Here we report calculated surface energy, work function and mean nearest-neighbour distance for 19 films that contain molybdenum. All values come from PBE calculations run in the unnamed code.

```
crystal,crystal structure,film,surface energy (J/m²),work function (eV),mean nearest-neighbour distance (Å)
MoSiC2(11-20),P6_3mc,4.7 Å,1.711,4.667,1.8697
Sr2NiMoO6(100),I4/m,8.4 Å,0.891,4.895,1.9895
TiMoN2(11-20),P6_3/mmc,5.7 Å,2.177,3.531,2.0021
NbMo2CN2(11-20),P3m1,7.3 Å,2.552,4.278,2.0991
HfMoN2(11-20),P-6m2,5.5 Å,0.959,3.522,2.1058
Zr2NbMoC4(010),C2/m,8.0 Å,2.800,3.452,2.1388
NiMoSi(110),half-Heusler,7.9 Å,1.710,4.689,2.3831
Co3Mo(0001),P6_3/mmc,8.2 Å,2.638,5.018,2.4560
VWMoSi6(100),Fmm2,4.5 Å,2.078,4.472,2.4992
W2MoSi6(100),Fmmm,9.1 Å,2.233,4.314,2.5355
WMoSi2Ge2(010),Amm2,7.0 Å,1.889,4.318,2.5563
WMoSi4(100),Cmmm,6.8 Å,2.215,4.247,2.5565
W2MoSi4Ge2(010),Imm2,9.8 Å,2.170,4.799,2.5840
Ru3Mo(0001),P6_3/mmc,12.9 Å,2.388,4.642,2.5986
TiAl6Mo(010),C2/m,3.8 Å,1.851,4.221,2.6166
TaMo(100),Cmmm,6.5 Å,3.319,3.912,2.6505
TiMo(010),Cmmm,21.0 Å,2.175,4.585,2.6782
Cs2MoCl6(111),Fm-3m,18.4 Å,0.059,5.003,2.6905
InMo3Te3(0001),P6_3/m,6.9 Å,0.733,4.337,2.7872
```

The mean nearest-neighbour distance and the work function vary largely independently of each other across the table. For Sr2NiMoO6(100) and TiMoN2(11-20) the mean nearest-neighbour distance is nearly the same, 1.9895 Å and 2.0021 Å, whereas the work function differs clearly: 4.895 eV for Sr2NiMoO6(100) and 3.531 eV for TiMoN2(11-20).